Below are the c-axis Drude plasma energy, Young's modulus and elastic constant C33 of 10 crystals that contain aluminium. They were calculated with PBE. The program was VASP.

```
crystal           c-axis Drude plasma energy (eV)  Young's modulus (GPa)  C33 (GPa)
Al2RhRu (P4/mmm)                              5.6                    281        345
NbAl2Ru3 (P-3m1)                              3.4                    279        357
AlWN2 (P3m1)                                  3.8                    272        551
Al3NiRu (I4mm)                                2.5                    216        257
Al2NiRh (P4/mmm)                              5.1                    204        227
TiAl (P4/mmm)                                 4.4                    174        170
Al2Co (I4/mmm)                                2.8                    169        202
Al3Ni2Rh (P-3m1)                              6.3                    137        320
AlCoAg (P3m1)                                 5.5                    103        200
Al2CuAg (R3m)                                 7.2                    102        182
```

- The elastic constant C33 ranges from 170 GPa for TiAl to 551 GPa for AlWN2.
- As a rule, a higher elastic constant C33 goes with a higher Young's modulus in this table.
- AlWN2 and Al2RhRu form an exception. AlWN2 has the higher elastic constant C33 of the two, with 551 GPa against 345 GPa. Its Young's modulus, however, is lower, with 272 GPa against 281 GPa.